## Longitudinal speed of sound, Poisson's ratio, density and mean nearest-neighbour distance of crystals that contain indium from calculation

For this numerical experiment the longitudinal speed of sound, Poisson's ratio, density and mean nearest-neighbour distance of 10 crystals that contain indium were calculated with optB88-vdW, using SIESTA, and the results are collected in the following table.

```
crystal             longitudinal speed of sound (km/s)  Poisson's ratio  density (g/cm³)  mean nearest-neighbour distance (Å)
Al3InN4 (P-43m)                                   8.22            0.259             4.38                                1.958
InAlN2 (P-4m2)                                    6.82            0.286             5.31                                1.999
Y2InN3 (P-3m1)                                    6.48            0.264             6.51                                2.413
InBSbP (R3m)                                      4.95            0.240             5.07                                2.227
InP (zinc blende)                                 4.72            0.285             4.51                                2.594
GaInAs2 (P-4m2)                                   4.21            0.270             5.16                                2.564
Mg2InAgSe4 (I-42m)                                3.86            0.374             4.37                                2.612
In4Sb3P (P-43m)                                   3.61            0.294             5.22                                2.736
LaIn (CsCl type)                                  3.37            0.335             6.79                                3.428
Cs2InAgBr6 (Fm-3m)                                2.94            0.327             4.65                                2.988
```

As a rule, though not without exceptions, the crystals with a larger mean nearest-neighbour distance are also those with a higher Poisson's ratio. One pair that departs from this trend is Y2InN3 and InAlN2. Although the mean nearest-neighbour distance of Y2InN3 is larger (2.413 Å compared with 1.999 Å), its Poisson's ratio of 0.264 is lower than the 0.286 found for InAlN2. In the results for Cs2InAgBr6 and Mg2InAgSe4, the expected ordering is broken once more, as the Poisson's ratio of Cs2InAgBr6, 0.327, is lower than the 0.374 of Mg2InAgSe4, even though Cs2InAgBr6 has the larger mean nearest-neighbour distance, with 2.988 Å compared with 2.612 Å. Whether every one of these crystals can be made is not something these calculations reveal, and some of them exist only on paper.